# Maximum shift of a host atom and outward shift of the neighbours for a set of point defects in crystals that contain niobium

The table below lists the maximum shift of a host atom and outward shift of the neighbours of 15 point defects in crystals that contain niobium, all calculated with r2SCAN in VASP 6.6.1.

```
crystal      crystal structure                                                       defect  max. shift of a host atom (Å)  mean outward shift of neighbours (Å)
HfNb2O6               P4_2/mnm                                 Hf vacancy, cell of 35 atoms                            0.4                                  0.15
NbInO4                    P2/c                          In-on-Nb antisite, cell of 24 atoms                            0.2                                  0.13
ZrNbCN                     R3m                                  C vacancy, cell of 27 atoms                            0.1                                  0.11
Ta3NbC4                  P-6m2                                 Nb vacancy, cell of 31 atoms                            0.1                                  0.04
TaNbC2                  P4/mmm                                 Ta vacancy, cell of 31 atoms                            0.1                                  0.03
TaNbVC3                   P3m1                                 Nb vacancy, cell of 23 atoms                            0.1                                  0.02
NbSi2                   P6_222                          Si-on-Nb antisite, cell of 27 atoms                            0.3                                  0.01
Ti5NbRu6                I4/mmm  Ti-on-Ru antisite (next to 2 Nb and 6 Ti), cell of 24 atoms                            0.0                                  0.01
Ta2NbIr                Heusler                          Ir-on-Nb antisite, cell of 32 atoms                            0.0                                  0.00
Hf2TaNbN4                 P3m1                          Ta-on-Nb antisite, cell of 32 atoms                            0.0                                 -0.02
Ti4Nb3Al9               P4/mmm                   Nb vacancy (site 1 of 2), cell of 31 atoms                            0.1                                 -0.02
NbMo                      Cmm2                   Nb vacancy (site 3 of 3), cell of 23 atoms                            0.1                                 -0.03
TaNbAl12Mo2               Pmmm                   Al vacancy (site 3 of 6), cell of 31 atoms                            0.1                                 -0.05
NbO                      Pm-3m                                  O vacancy, cell of 23 atoms                            0.1                                 -0.09
YNbNi2Sn2                  R3m                                 Nb vacancy, cell of 23 atoms                            1.7                                 -0.38
```

The outward shift of the neighbours ranges from -0.38 Å for the Nb vacancy in YNbNi2Sn2 up to 0.15 Å for the Hf vacancy in HfNb2O6. Knowing the maximum shift of a host atom of a crystal in this table does not say much about its outward shift of the neighbours.